The following values of formation energy, elastic constant C11 and elastic constant C33 were computed for 16 crystals that contain tellurium. All calculations were performed with MACE-MPA-0 in MACE.

```
crystal             formation energy (eV/atom)  C11 (GPa)  C33 (GPa)
ZnSnTeC (R3m)                            0.436       79.3        113
AuSbTe2 (R-3m)                          -0.086       65.1         77
CsTe2Se6 (R-3m)                         -0.140       21.3         45
Mn3CdTe4 (P-3m1)                        -0.177       65.1         55
Ni4Te3Se (P-6m2)                        -0.205      144.6        147
MnCdTe2 (R-3m)                          -0.226       70.1         77
Zn2TeSe (P-6m2)                         -0.282       73.6        116
Zn2AlAgTe4 (I-42m)                      -0.438       54.7         54
Sc6VTe2 (P-62m)                         -0.520       89.0         86
LiAlTe2 (R3m)                           -0.645       45.8         55
MgPbTeSe (R3m)                          -0.737       69.1         63
BaSnTe2 (R-3m)                          -1.002       56.8         53
K4TeSe (R-3m)                           -1.071       17.6         24
Ba2TiTe4 (I4/mmm)                       -1.276       60.1         71
Ba2Te3 (I4_1md)                         -1.429       58.8         52
SrEuTeSe (R3m)                          -1.888       69.9         66
```

On the whole, a higher elastic constant C33 is accompanied by a higher elastic constant C11, though some exceptions occur. An exception to this is found in LiAlTe2 and Ba2Te3. The elastic constant C33 of LiAlTe2 is higher (55 GPa against 52 GPa), yet its elastic constant C11 is lower, at 45.8 GPa compared with 58.8 GPa.